## Comparing outward shift of the neighbours and maximum shift of a host atom across aluminium vacancies

In this section we compare 10 aluminium vacancies. With PBE in VASP, we calculate their outward shift of the neighbours and maximum shift of a host atom, which the table lists.

```
crystal,crystal structure,defect,mean outward shift of neighbours (Å),max. shift of a host atom (Å)
CaAl2InAs,P3m1,"Al vacancy (4-fold site), cell of 29 atoms",-0.36,0.579
Al5CuWMo,P4/mmm,"Al vacancy (next to 6 Al, 2 Cu, 2 Mo and 2 W), cell of 31 atoms",-0.06,0.167
Al6Cu,C2/m,"Al vacancy (next to 10 Al and 2 Cu), cell of 27 atoms",-0.06,0.160
Al10WMo,P312,"Al vacancy (site 4 of 5), cell of 35 atoms",-0.04,0.130
Al5W,P6_322,"Al vacancy (site 2 of 3), cell of 35 atoms",-0.03,0.146
Al4InAs2P3,R3m,"Al vacancy (site 1 of 4), cell of 39 atoms",-0.02,0.346
Al4InP5,R3m,"Al vacancy (site 2 of 4), cell of 29 atoms",-0.01,0.107
Al4GaN5,C2/m,"Al vacancy (site 2 of 2), cell of 29 atoms",0.12,0.143
YAlIn2N4,P3m1,"Al vacancy, +1.5% biaxial strain in the (0001) plane, cell of 31 atoms",0.19,0.427
MnAl2O4,spinel,"Al vacancy, cell of 27 atoms",0.25,0.349
```

The maximum shift of a host atom does not follow the outward shift of the neighbours in any clear way here. The Al vacancy in CaAl2InAs has the largest maximum shift of a host atom in the table (0.579 Å), and the Al vacancy in Al4InP5 has the smallest maximum shift of a host atom (0.107 Å). For the maximum shift of a host atom, we find a mean of 0.365 Å among the 4 crystals that contain indium and a mean of 0.182 Å among the others.